Sheets that contain chlorine: ionisation energy, band gap and electron affinity

The table below lists the ionisation energy, band gap and electron affinity of 11 sheets that contain chlorine, as calculated with rev-vdW-DF2 in VASP 6.6.1.

| crystal | form | ionisation energy (eV) | band gap (eV) | electron affinity (eV) |
|---|---|---|---|---|
| CaCl2 | single layer | 8.35 | 5.7 | 2.61 |
| BeCl2 | single layer | 7.79 | 5.9 | 1.89 |
| Cd3Br4Cl2 | single layer | 7.52 | 3.3 | 4.22 |
| ScFeCl6 | single layer | 7.52 | 0.6 | 6.88 |
| PbCl2 | turned 180°, Cl over Cl | 7.50 | 3.0 | 4.54 |
| FeCl3 | 2 layers | 7.22 | 0.2 | 6.99 |
| MnCl2 | 2 layers | 6.41 | 1.5 | 4.93 |
| Ag2ReCl6 | single layer | 6.39 | 0.7 | 5.74 |
| MoCl3 | 2 layers | 5.46 | 0.4 | 5.07 |
| CoAs2PCl2 | 2 layers | 5.19 | 0.2 | 4.98 |
| In2SbCl | single layer | 4.80 | 0.9 | 3.88 |

On the whole, crystals with a larger band gap have a smaller electron affinity. The tendency does not hold in every case. Compare ScFeCl6 and CoAs2PCl2: the former has the larger band gap (0.6 eV against 0.2 eV), but its electron affinity is larger (6.88 eV against 4.98 eV).